### Calculated distance to the site's neighbours, change in volume per atom and density of states near the Fermi level of point defects in crystals that contain gallium

All of the numbers in the following table come from calculations with HSE06, run in the unnamed plane-wave code. They give the distance to the site's neighbours, change in volume per atom and density of states near the Fermi level of 15 point defects in crystals that contain gallium.

| crystal | crystal structure | defect | mean distance to neighbours (Å) | change in volume (%) | DOS within 0.4 eV of the Fermi level (states/eV per atom) |
|---|---|---|---|---|---|
| GaMo2C | P6_3/mmc | Nb-doped, cell of 32 atoms | 2.141 | 0.5 | 0.4 |
| La3GaO | Pm-3m | N-doped, cell of 35 atoms | 2.485 | 0.5 | 0.5 |
| Zr5Ga2C3 | R-3m | Zn-doped, cell of 30 atoms | 3.176 | 0.3 | 0.3 |
| La2GaIn | P4/mmm | Zn-doped, cell of 32 atoms | 3.301 | 0.1 | 0.5 |
| Ti2GaN | P6_3/mmc | Al-doped, cell of 32 atoms | 2.881 | 0.1 | 0.3 |
| AlGa8Ni6 | R-3 | Zn-doped, cell of 30 atoms | 2.452 | 0.1 | 0.2 |
| LaGa2PtIr | Cmme | Ge-doped, cell of 30 atoms | 2.465 | -0.2 | 0.4 |
| Sc4GaPt3 | R-3m | Si-doped, cell of 32 atoms | 3.028 | -0.3 | 0.4 |
| Ta2GaC | P6_3/mmc | W-doped, cell of 32 atoms | 2.139 | -0.4 | 0.3 |
| Nb2GaC | P6_3/mmc | Si-doped, cell of 32 atoms | 2.950 | -0.6 | 0.3 |
| Ga2Mo2C | P6_3/mmc | 6.25% V | 2.011 | -0.7 | 0.3 |
| Ba5Ga5Sn | P-6m2 | Sr-doped, cell of 33 atoms | 3.557 | -0.7 | 0.3 |
| Ti2GaC | P6_3/mmc | Si-doped, cell of 32 atoms | 2.915 | -0.9 | 0.3 |
| Ba2MgGa7 | P-4m2 | 10% La | 3.490 | -0.9 | 0.2 |
| GaTe | rock salt | P-doped, cell of 32 atoms | 2.645 | -2.1 | 0.3 |

Reading down the column, we find that the distance to the site's neighbours is largest for Sr-doped Ba5Ga5Sn, at 3.557 Å, and smallest for Ga2Mo2C with 6.25% V, at 2.011 Å. If we compare the distance to the site's neighbours with the change in volume per atom, no clear pattern appears in these data.